Listed are 14 crystals of space group Fm-3m with their formation energies, as calculated with PBEsol in VASP 6.6.1. The mean atomic mass is derived from the formula rather than computed.

```
crystal    formation energy (eV/atom)  mean atomic mass (u)
AuBi3                          0.1612                205.98
Cs2GeSnI6                     -1.0759                121.86
LiPd7                         -0.1505                 93.99
HgPb2TeO6                     -0.9114                 83.86
K2CuPbBr6                     -1.1441                 82.84
CaWPb2O6                      -1.9897                 73.43
LaPb2PO6                      -2.0473                 68.03
La2ScBiO6                     -2.5202                 62.77
K2AuAsCl6                     -1.0815                 56.28
K2GaAuCl6                     -1.2215                 55.76
ZrTaF6                        -2.8573                 48.27
K2MnAuF6                      -2.1403                 44.41
ZrCd2SiO6                     -2.1714                 44.01
Ca6HfO8                       -3.2092                 36.46
```

A higher mean atomic mass generally goes with a higher formation energy in this set. Against this tendency, CaWPb2O6 has a higher mean atomic mass than K2AuAsCl6 (73.43 u against 56.28 u) and still a lower formation energy (-1.9897 eV/atom against -1.0815 eV/atom). Of the crystals listed, AuBi3 has the highest formation energy (0.1612 eV/atom) and Ca6HfO8 the lowest formation energy (-3.2092 eV/atom). Of the crystals listed, 6 contain oxygen. Their mean formation energy is -2.1415 eV/atom, compared with -1.1887 eV/atom for the others.